The table collects the calculated density of states near the Fermi level and density of 13 crystals that contain ruthenium, obtained with r2SCAN as implemented in VASP 6.6.1.

| crystal | structure | DOS within 0.2 eV of the Fermi level (states/eV per atom) | density (g/cm³) |
|---|---|---|---|
| TaRu3W4 | P4/mmm | 0.86 | 16.461 |
| RuW | P4/nmm | 1.07 | 15.893 |
| NbCoIrRu | Pmmm | 0.80 | 13.410 |
| RuWGe2 | Heusler | 1.09 | 12.371 |
| ThRu2Pb2 | I4/mmm | 0.49 | 12.265 |
| NiRu2 | Immm | 0.93 | 11.451 |
| LuRu3B2 | P6/mmm | 0.60 | 10.735 |
| Cu4Ru | R-3m | 0.62 | 9.758 |
| LaRu2P2 | I4/mmm | 0.51 | 7.536 |
| Al5Ni2Ru3 | P2/m | 0.21 | 7.262 |
| SrTiRu2O6 | P4/mmm | 0.50 | 6.193 |
| Al2Ru | P-3m1 | 0.52 | 5.820 |
| Ca2LiRuO6 | I4/m | 0.32 | 4.279 |

The density of states near the Fermi level is highest for RuWGe2 (1.09 states/eV per atom) and lowest for Al5Ni2Ru3 (0.21 states/eV per atom). In most cases, the density is higher where the density of states near the Fermi level is higher.

Counter to the trend, RuWGe2 shows a density of 12.371 g/cm³, which is lower than the 16.461 g/cm³ found for TaRu3W4, even though RuWGe2 has the higher density of states near the Fermi level (1.09 states/eV per atom against 0.86 states/eV per atom). Cu4Ru and ThRu2Pb2 likewise run counter to the trend, since for Cu4Ru a higher density of states near the Fermi level (0.62 states/eV per atom versus 0.49 states/eV per atom) is accompanied by a lower density (9.758 g/cm³ versus 12.265 g/cm³).